**Young's modulus, bulk modulus and formation energy of crystals of space group C2**

This table gives 14 crystals of space group C2 and their Young's modulus, bulk modulus and formation energy. All values come from PET-MAD-S 1.6+D3(BJ) calculations run in UPET.

```json
[
  {"crystal": "ZnCd2Te3", "Young's modulus (GPa)": 42, "bulk modulus (GPa)": 43, "formation energy (eV/atom)": -0.55},
  {"crystal": "BiSbBr6", "Young's modulus (GPa)": 18, "bulk modulus (GPa)": 13, "formation energy (eV/atom)": -0.95},
  {"crystal": "In2Ag2TeSe3", "Young's modulus (GPa)": 31, "bulk modulus (GPa)": 47, "formation energy (eV/atom)": -0.46},
  {"crystal": "YSc4Al4GaN10", "Young's modulus (GPa)": 375, "bulk modulus (GPa)": 216, "formation energy (eV/atom)": -1.67},
  {"crystal": "AlGa3In2P6", "Young's modulus (GPa)": 107, "bulk modulus (GPa)": 76, "formation energy (eV/atom)": -0.48},
  {"crystal": "Ga3In2P5", "Young's modulus (GPa)": 107, "bulk modulus (GPa)": 75, "formation energy (eV/atom)": -0.44},
  {"crystal": "AlIn7As2P6", "Young's modulus (GPa)": 80, "bulk modulus (GPa)": 66, "formation energy (eV/atom)": -0.40},
  {"crystal": "TaNb3P4", "Young's modulus (GPa)": 254, "bulk modulus (GPa)": 173, "formation energy (eV/atom)": -1.13},
  {"crystal": "Li2Al2TeSe3", "Young's modulus (GPa)": 49, "bulk modulus (GPa)": 38, "formation energy (eV/atom)": -1.15},
  {"crystal": "Ga3In2As5", "Young's modulus (GPa)": 87, "bulk modulus (GPa)": 61, "formation energy (eV/atom)": -0.40},
  {"crystal": "TiCdCl6", "Young's modulus (GPa)": 20, "bulk modulus (GPa)": 15, "formation energy (eV/atom)": -1.69},
  {"crystal": "AlGaIn4Sb2As4", "Young's modulus (GPa)": 68, "bulk modulus (GPa)": 55, "formation energy (eV/atom)": -0.31},
  {"crystal": "Ga3In2N5", "Young's modulus (GPa)": 214, "bulk modulus (GPa)": 170, "formation energy (eV/atom)": -0.47},
  {"crystal": "W2MoSiGe5", "Young's modulus (GPa)": 316, "bulk modulus (GPa)": 183, "formation energy (eV/atom)": -0.02}
]
```

The lowest formation energy is found for TiCdCl6, with -1.69 eV/atom. The highest is found for W2MoSiGe5, with -0.02 eV/atom. In this table, the bulk modulus and the formation energy show no clear relation.

The formation energy increases steadily along the series Ga3In2N5 -0.47 eV/atom, Ga3In2P5 -0.44 eV/atom, Ga3In2As5 -0.40 eV/atom. Averaged over the 7 crystals that contain indium, the formation energy is -0.42 eV/atom. Averaged over the others, it is -1.02 eV/atom.